Here we gather the calculated minimum direct gap, ionisation energy and electron affinity of 6 films that contain zinc. Every value was obtained with rev-vdW-DF2 using CP2K. Before these calculations, the crystal structures had been relaxed with a different method, namely PBEsol.

```
crystal,crystal structure,film,minimum direct gap (eV),ionisation energy (eV),electron affinity (eV)
ZnSnSbAs(11-20),R3m,8.5 Å,0.5,4.737,4.499
ZnCd2SeS2(100),I-4m2,6.1 Å,1.5,5.707,4.188
ZnSe(10-10),wurtzite,3.4 Å,2.2,5.778,3.596
Zn3CdHgS5(11-20),R3m,7.8 Å,1.7,5.951,4.258
Zn3Hg2S5(11-20),R3m,5.9 Å,1.8,6.109,4.330
ZnSb2O6(100),P4_2/mnm,9.4 Å,1.4,8.414,7.038
```

On the whole, the minimum direct gap and the electron affinity move in opposite directions: where the minimum direct gap is larger, the electron affinity is mostly smaller, with some exceptions. Zn3Hg2S5(11-20) and ZnCd2SeS2(100) run against this tendency. Zn3Hg2S5(11-20) has the larger minimum direct gap (1.8 eV against 1.5 eV), while its electron affinity of 4.330 eV is larger than the 4.188 eV of ZnCd2SeS2(100). ZnSb2O6(100) stands out with an electron affinity of 7.038 eV, the largest in the table, while the electron affinity of ZnSe(10-10), at 3.596 eV, is the smallest.